# Sheets that contain sulfur compared by band gap and effective hole mass

This covers 7 sheets that contain sulfur. The band gap and effective hole mass in the table were all obtained from LDA calculations in SIESTA. The crystal structures were relaxed beforehand with a different method, r2SCAN+D3(BJ).

| crystal | form | band gap (eV) | hole mass (mₑ) |
|---|---|---|---|
| In2SeS | 4 layers | 0.8 | 3.4 |
| ZrS2 | 3 layers | 1.0 | 0.3 |
| ZrHfTiS6 | 2 layers | 0.6 | 0.2 |
| PtSn2S6 | single layer | 1.4 | 0.5 |
| Hf2Se3S | 3 layers | 0.5 | 0.2 |
| HfSeS | 5 layers | 0.5 | 0.2 |
| SnSeS | 2 layers | 0.8 | 0.7 |

Taking the 3 crystals that contain hafnium as one group, their mean effective hole mass is 0.2 mₑ, while the other crystals average 1.2 mₑ. As a rule, a larger effective hole mass goes along with a larger band gap in this table, though it doesn't hold for every pair. A case that breaks the pattern is In2SeS. Its effective hole mass is larger than that of PtSn2S6 (3.4 mₑ vs. 0.5 mₑ), and still its band gap is smaller, 0.8 eV against 1.4 eV for PtSn2S6.